# Computed volume per atom, shear modulus and formation energy for a set of crystals of three elements

For each of 20 crystals of three elements, the workflow calculated the volume per atom, shear modulus and formation energy with PET-MAD-S 1.6, using UPET 0.3.1. The results are collected in the following table.

```
crystal   structure  volume per atom (Å³)  shear modulus (GPa)  formation energy (eV/atom)
K2Na3F5      I4/mmm                 15.23                23.40                       -2.91
CsRbF2         R-3m                 24.64                12.19                       -2.88
Na3AgF4       Pm-3m                 13.28                22.06                       -2.48
LaH2F        P4/mmm                 25.71                18.54                       -1.63
HfV3N4         R-3m                  9.42               119.21                       -1.34
MgPb3S4        R-3m                 24.41                29.21                       -0.91
Ti2VC3       I4/mmm                  9.83               171.58                       -0.89
KSbSe2         P2/c                 33.18                 6.34                       -0.83
LiSbS2         R-3m                 20.36                27.82                       -0.76
ScAl2Ru3      P-3m1                 14.34                82.98                       -0.65
ZnCd4Te5       Imm2                 33.75                14.32                       -0.58
CaAu2Sn2       C2/m                 24.50                16.53                       -0.48
VWB4           Pmma                  8.25               167.36                       -0.43
LuGaIn2      P4/mmm                 21.73                34.06                       -0.43
TiNbGa6        C2/m                 15.51                73.06                       -0.37
HgPbSe2      P4/mmm                 26.80                23.89                       -0.37
Mg4SiGe      P4/mmm                 21.30                47.69                       -0.28
AgInTe2        R-3m                 27.31                22.27                       -0.28
MgHfSi     P6_3/mmc                 17.53                63.23                       -0.24
Si22SnC        Amm2                 19.61                57.72                        0.08
```

- Of the crystals in the table, Ti2VC3 has the highest shear modulus, at 171.58 GPa, and KSbSe2 the lowest shear modulus, at 6.34 GPa.
- Comparing the columns shows that a lower shear modulus mostly accompanies a larger volume per atom, even if the pattern has exceptions.
- The tendency does not hold for Mg4SiGe and Na3AgF4. Here the crystal with the larger volume per atom is Mg4SiGe (21.30 Å³ against 13.28 Å³), but the shear modulus of Mg4SiGe (47.69 GPa) is higher than that of Na3AgF4 (22.06 GPa).